Results for films with (001) faces that contain oxygen: ionisation energy and band gap

The values in this table come from PBE0@PBE calculations in GPAW and cover the ionisation energy and band gap of 13 films with (001) faces that contain oxygen. A relaxation with PBEsol precedes these calculations and supplies the crystal structures.

| crystal | crystal structure | film | ionisation energy (eV) | band gap (eV) |
|---|---|---|---|---|
| GeSnO4(001) | P-42_1m | 18.3 Å | 7.608 | 2.534 |
| NbNO(001) | P2_1/c | 5.1 Å | 7.907 | 3.761 |
| KAgSiO3(001) | C2/c | 7.5 Å | 6.726 | 4.602 |
| Ba2HfO4(001) | I4/mmm | 13.3 Å | 5.311 | 4.761 |
| ZrHfO4(001) | P2_1 | 15.6 Å | 6.124 | 5.170 |
| LiNbO3(001) | C2/c | 19.6 Å | 7.835 | 5.186 |
| MgTa2O6(001) | P4_2/mnm | 18.4 Å | 9.136 | 5.396 |
| ZrO2(001) | Pnma | 9.7 Å | 9.062 | 6.117 |
| YNbO4(001) | P2/c | 13.1 Å | 8.806 | 6.136 |
| SiO2(001) | – | 9 Å, O at the surface | 9.867 | 6.331 |
| LaNbO4(001) | I4_1/a | 11.5 Å | 8.433 | 6.666 |
| TaAlO4(001) | C2/m | 6.2 Å | 8.481 | 6.971 |
| MgWO4(001) | P2/c | 4.9 Å | 9.352 | 7.027 |

A larger band gap tends to go with a higher ionisation energy in this table. The tendency does not hold between LaNbO4(001) and MgTa2O6(001): the band gap is 6.666 eV for LaNbO4(001) and 5.396 eV for MgTa2O6(001), but the ionisation energy is 8.433 eV for LaNbO4(001) and 9.136 eV for MgTa2O6(001), so LaNbO4(001) has the lower ionisation energy.